**Change in volume per atom and distance to the site's neighbours in a set of point defects in crystals that contain arsenic**

The table below lists change in volume per atom and distance to the site's neighbours for 10 point defects in crystals that contain arsenic, all calculated with PBEsol in GPAW.

```
crystal   crystal structure                      defect  change in volume (%)  mean distance to neighbours (Å)
CdAs2                I4_122  Cu-doped, cell of 24 atoms                  -3.1                            2.451
BAs             zinc blende  Sn-doped, cell of 32 atoms                   1.6                            2.213
AlTlAsP                Pmm2  Sn-doped, cell of 32 atoms                   2.2                            2.685
Ga2AsN                 P3m1                    12.5% Ge                  -0.5                            2.390
CdSn2As2               R-3m                    14.3% Mg                  -0.1                            2.843
In3AsP2              I4/mmm                    6.67% Pb                   0.9                            2.851
AlInBiAs                R3m                      25% Se                  -1.8                            2.674
Al3BAs4                Amm2  Si-doped, cell of 32 atoms                   2.5                            2.483
Pd2As                 P-62m                    11.1% Ge                  -0.6                            2.608
Ge3As4                I-43d  Ce-doped, cell of 28 atoms                   2.2                            2.850
```

In this table, distance to the site's neighbours and change in volume per atom don't appear to be related in any clear way. With distance to the site's neighbours values of 2.685 Å and 2.674 Å, Sn-doped AlTlAsP and AlInBiAs with 25% Se are nearly matched, whereas their change in volume per atom comes out at 2.2 % and -1.8 %.